**Computed formation energy, effective electron mass and band gap for crystals that contain bismuth**

This entry gives the calculated formation energy, effective electron mass and band gap for 6 crystals that contain bismuth, obtained with PBE+D3(BJ) in VASP 6.6.1. The mean atomic mass listed here derives from the formula and needs no calculation.

| crystal | mean atomic mass (u) | formation energy (eV/atom) | electron mass (mₑ) | band gap (eV) |
|---|---|---|---|---|
| BiSb3Te3S3 (R3m) | 105.3 | -0.2161 | 0.187 | 0.313 |
| BiSeS (C2/m) | 106.7 | -0.3651 | 0.247 | 0.623 |
| YBiSe2S (R3m) | 97.6 | -1.2223 | 0.275 | 1.199 |
| NaBiAsBr (R3m) | 96.7 | -0.7691 | 0.310 | 0.845 |
| YBi2SbS6 (Cm) | 82.1 | -0.8641 | 0.324 | 0.987 |
| Bi4Se3SCl4 (Pm) | 103.9 | -0.7309 | 0.343 | 1.697 |

- At 1.697 eV, the band gap of Bi4Se3SCl4 is the largest in the table. The smallest band gap belongs to BiSb3Te3S3, with 0.313 eV.
- In most pairs of crystals, the one with the larger effective electron mass also has the larger band gap.
- Against the trend, the band gap of NaBiAsBr is smaller than that of YBiSe2S, 0.845 eV against 1.199 eV, although its effective electron mass is larger, 0.310 mₑ against 0.275 mₑ.
- The 3 crystals that contain selenium have a mean band gap of 1.173 eV, the others a mean of 0.715 eV.

The band gaps from PBE+D3(BJ) usually fall below the measured ones.